Calculated work function, density of states near the Fermi level and surface energy for films with (110) faces

For this part of the report, 7 films with (110) faces were calculated with PBE in the unnamed plane-wave code, and their work function, density of states near the Fermi level and surface energy are given in the table.

| crystal | crystal structure | film | work function (eV) | DOS within 0.2 eV of the Fermi level (states/eV per atom) | surface energy (J/m²) |
|---|---|---|---|---|---|
| Ti2CN(110) | P4/mmm | 8.6 Å | 3.50 | 0.27 | 1.4 |
| WB(110) | I4_1/amd | 5.6 Å | 4.73 | 0.48 | 2.6 |
| ZrOs(110) | CsCl type | 11.6 Å | 4.33 | 0.69 | 2.4 |
| In(110) | I4/mmm | 4.9 Å | 4.03 | 0.77 | 0.4 |
| YCu(110) | CsCl type | 14.5 Å | 3.24 | 0.77 | 1.1 |
| ScTaFeCo(110) | P4mm | 6.5 Å | 4.13 | 0.92 | 2.0 |
| NiRu3(110) | Cmc2_1 | 9.0 Å | 4.78 | 1.48 | 3.0 |

- I found that a larger work function usually went together with a higher surface energy.
- The trend was broken by In(110) and Ti2CN(110): although the work function of In(110) (4.03 eV) was larger than that of Ti2CN(110) (3.50 eV), its surface energy (0.4 J/m²) was lower than that of Ti2CN(110) (1.4 J/m²).
- NiRu3(110) had the largest work function of all the crystals, 4.78 eV, whereas the work function of YCu(110) was the smallest, 3.24 eV.